Values of maximum gap near the Fermi level and maximum atomic spin moment for point defects in crystals that contain chlorine

Listed here are the maximum gap near the Fermi level and maximum atomic spin moment of 7 point defects in crystals that contain chlorine. Each value was computed with LDA in SIESTA 5.4.2. Before these calculations, all crystal structures had been relaxed with PBEsol.

```
crystal,crystal structure,defect,max. gap near the Fermi level (eV),max. spin moment of an atom (μB)
CsCl,CsCl type,"Se-doped, cell of 32 atoms",4.002,0.84
PbCl2,Pnma,"In-doped, cell of 24 atoms",1.746,0.44
RbK2Cl3,I4/mmm,"S-doped, cell of 30 atoms",3.711,0.89
KCl,rock salt,"O-doped, cell of 32 atoms",3.927,0.98
Cs2ReCl6,Fm-3m,"Te-doped, cell of 36 atoms",0.432,2.15
Rb2ICl,P4/mmm,"S-doped, cell of 32 atoms",2.994,0.75
Rb4HCl3,P4/mmm,"Se-doped, cell of 32 atoms",3.008,0.53
```

At 4.002 eV, the maximum gap near the Fermi level of Se-doped CsCl is the largest here. The maximum gap near the Fermi level of Te-doped Cs2ReCl6, 0.432 eV, is the smallest. In this table, the maximum gap near the Fermi level does not clearly track the maximum atomic spin moment.